The density and mean nearest-neighbour distance shown here for 11 crystals of space group I4mm are calculated values. The chgnet package was used, with CHGNet 0.3.0 as the method.

| crystal | density (g/cm³) | mean nearest-neighbour distance (Å) |
|---|---|---|
| ScAlGaN3 | 5.1 | 2.0283 |
| HfWO5 | 5.4 | 1.8893 |
| WPbO5 | 5.5 | 1.8944 |
| VMoO5 | 3.1 | 1.8525 |
| KLaCrO4 | 5.0 | 2.0954 |
| TiWO5 | 4.2 | 1.8712 |
| Sr3HfMoO7 | 6.1 | 2.1831 |
| ZrWO5 | 4.2 | 1.8961 |
| WSiGe | 10.7 | 2.6185 |
| LaScCuO4 | 6.0 | 1.9940 |
| Sr3HfTiO7 | 5.9 | 2.1462 |

Among the listed crystals, the density is highest for WSiGe, at 10.7 g/cm³, and lowest for VMoO5, at 3.1 g/cm³. When the crystals are compared by density, those with the higher values are mostly found to have a larger mean nearest-neighbour distance too. An exception is found for WPbO5 and KLaCrO4: the density of WPbO5 is higher (5.5 g/cm³ against 5.0 g/cm³), yet its mean nearest-neighbour distance is smaller (1.8944 Å against 2.0954 Å). A further exception is seen for HfWO5 and ZrWO5, where HfWO5 has the higher density (5.4 g/cm³ vs. 4.2 g/cm³) while its mean nearest-neighbour distance, 1.8893 Å, is smaller than that of ZrWO5, 1.8961 Å.